The density, volume per atom and band gap given here for 10 crystals that contain gallium are calculated values (LDA, Quantum ESPRESSO 7.5). The mean atomic mass in the table is determined by the composition alone and is not an output of the calculations.

| crystal | structure | density (g/cm³) | volume per atom (Å³) | mean atomic mass (u) | band gap (eV) |
|---|---|---|---|---|---|
| ScGaN2 | Cm | 4.93 | 12.02 | 35.67 | 2.059 |
| GaAl3N4 | Pm-3m | 5.11 | 8.40 | 25.84 | 1.822 |
| GaP | P4_2/mnm | 4.04 | 20.68 | 50.35 | 1.001 |
| Ga4As3P | P-43m | 5.19 | 21.40 | 66.83 | 0.793 |
| AlGa2InAs4 | I-42m | 5.17 | 23.34 | 72.62 | 0.504 |
| GaAs | rock salt | 6.60 | 18.19 | 72.32 | 0.000 |
| GaIn3As3P | R3m | 5.47 | 25.40 | 83.74 | 0.000 |
| Ga4SbAs3 | Amm2 | 5.53 | 23.49 | 78.18 | 0.000 |
| GaInAs2 | Pmn2_1 | 5.64 | 24.61 | 83.60 | 0.000 |
| MgGa5P4 | R3m | 3.95 | 20.89 | 49.68 | 0.000 |

Of the crystals in the table, GaIn3As3P has the largest volume per atom (25.40 Å³) and GaAl3N4 the smallest volume per atom (8.40 Å³). In general, the volume per atom is larger where the mean atomic mass is higher.

An exception is GaAs: its mean atomic mass is higher than that of MgGa5P4 (72.32 u against 49.68 u), yet its volume per atom is smaller (18.19 Å³ against 20.89 Å³). Grouping the table by whether the crystals contain arsenic gives a mean volume per atom of 22.74 Å³ for those 6 crystals and 15.50 Å³ for the others.